Minimum optical phonon frequency, density, mean nearest-neighbour distance and maximum zone-centre phonon frequency without LO shift for a set of crystals of space group P4/mmm that contain selenium

The table lists the minimum optical phonon frequency, density, mean nearest-neighbour distance and maximum zone-centre phonon frequency without LO shift of 12 crystals of space group P4/mmm that contain selenium, calculated with PET-OMat-S in UPET.

```json
[
  {"crystal": "Mg4P2Se", "min. optical phonon at Γ (cm⁻¹)": 53, "density (g/cm³)": 2.6, "mean nearest-neighbour distance (Å)": 2.631, "max. phonon at Γ, no LO shift (cm⁻¹)": 315},
  {"crystal": "Mg4As2Se", "min. optical phonon at Γ (cm⁻¹)": 46, "density (g/cm³)": 3.3, "mean nearest-neighbour distance (Å)": 2.689, "max. phonon at Γ, no LO shift (cm⁻¹)": 282},
  {"crystal": "MoSeO2", "min. optical phonon at Γ (cm⁻¹)": -222, "density (g/cm³)": 4.7, "mean nearest-neighbour distance (Å)": 2.058, "max. phonon at Γ, no LO shift (cm⁻¹)": 541},
  {"crystal": "KLaZr2Se6", "min. optical phonon at Γ (cm⁻¹)": -77, "density (g/cm³)": 4.8, "mean nearest-neighbour distance (Å)": 2.819, "max. phonon at Γ, no LO shift (cm⁻¹)": 254},
  {"crystal": "ZrCdSeO2", "min. optical phonon at Γ (cm⁻¹)": -243, "density (g/cm³)": 5.5, "mean nearest-neighbour distance (Å)": 2.363, "max. phonon at Γ, no LO shift (cm⁻¹)": 479},
  {"crystal": "SrSn2PbSe6", "min. optical phonon at Γ (cm⁻¹)": -84, "density (g/cm³)": 5.6, "mean nearest-neighbour distance (Å)": 2.866, "max. phonon at Γ, no LO shift (cm⁻¹)": 202},
  {"crystal": "ZrVSe4", "min. optical phonon at Γ (cm⁻¹)": -47, "density (g/cm³)": 5.7, "mean nearest-neighbour distance (Å)": 2.757, "max. phonon at Γ, no LO shift (cm⁻¹)": 185},
  {"crystal": "Ba2TaAlSe6", "min. optical phonon at Γ (cm⁻¹)": -66, "density (g/cm³)": 5.9, "mean nearest-neighbour distance (Å)": 2.737, "max. phonon at Γ, no LO shift (cm⁻¹)": 211},
  {"crystal": "SbSe3", "min. optical phonon at Γ (cm⁻¹)": 37, "density (g/cm³)": 6.0, "mean nearest-neighbour distance (Å)": 2.841, "max. phonon at Γ, no LO shift (cm⁻¹)": 108},
  {"crystal": "NaBiSe2", "min. optical phonon at Γ (cm⁻¹)": -142, "density (g/cm³)": 6.1, "mean nearest-neighbour distance (Å)": 2.903, "max. phonon at Γ, no LO shift (cm⁻¹)": 202},
  {"crystal": "Pb4Se3S", "min. optical phonon at Γ (cm⁻¹)": -42, "density (g/cm³)": 7.8, "mean nearest-neighbour distance (Å)": 3.052, "max. phonon at Γ, no LO shift (cm⁻¹)": 169},
  {"crystal": "Zn3PtTeSe3", "min. optical phonon at Γ (cm⁻¹)": -44, "density (g/cm³)": 7.8, "mean nearest-neighbour distance (Å)": 2.719, "max. phonon at Γ, no LO shift (cm⁻¹)": 168}
]
```

Of all entries, Pb4Se3S has the largest mean nearest-neighbour distance (3.052 Å) and MoSeO2 the smallest (2.058 Å). As a rule, where the maximum zone-centre phonon frequency without LO shift is higher, the mean nearest-neighbour distance is smaller. Against this tendency, SrSn2PbSe6 has a higher maximum zone-centre phonon frequency without LO shift than Zn3PtTeSe3 (202 cm⁻¹ against 168 cm⁻¹) and yet a larger mean nearest-neighbour distance (2.866 Å against 2.719 Å). One more counterexample is given by NaBiSe2 and SbSe3. The maximum zone-centre phonon frequency without LO shift of NaBiSe2, 202 cm⁻¹, is higher than the 108 cm⁻¹ of SbSe3, yet the mean nearest-neighbour distance of NaBiSe2, 2.903 Å, is larger than the 2.841 Å of SbSe3. Where the table shows a negative frequency, read it as an imaginary frequency: the structure is not stable in this form.